Crystals that contain selenium and their calculated minimum direct gaps

This table reports calculated minimum direct gaps for 9 crystals that contain selenium. The calculations used LDA in CP2K. The calculations used structures previously relaxed with PBEsol. The mean atomic mass follows from the formula alone and was not calculated.

| crystal | structure | minimum direct gap (eV) | mean atomic mass (u) |
|---|---|---|---|
| GaInSe2 | Pmn2_1 | 1.01 | 85.62 |
| Mg6Te5Se | P-3m1 | 0.75 | 71.90 |
| Ge2SnTe2Se | P1 | 0.38 | 99.69 |
| Zn5TeSeS3 | Imm2 | 1.02 | 62.97 |
| Zn2SeS | P6_3mc | 1.30 | 60.45 |
| MgCd2Se3 | I-4m2 | 0.90 | 81.01 |
| Mg2Zn3SeS4 | R3m | 1.51 | 45.20 |
| Na5InSe2S2 | P2_1 | 1.51 | 45.18 |
| Pb3Te2Se | P-3m1 | 0.48 | 159.30 |

A larger minimum direct gap generally goes with a lower mean atomic mass in this set. GaInSe2 and Mg6Te5Se run counter to this trend. The minimum direct gap is 1.01 eV for GaInSe2 and 0.75 eV for Mg6Te5Se, whereas the mean atomic mass is 85.62 u and 71.90 u, so that the mean atomic mass of GaInSe2 is higher despite its larger minimum direct gap. Separating the 4 crystals that contain sulfur from the others gives mean minimum direct gap values of 1.33 eV and 0.70 eV, respectively.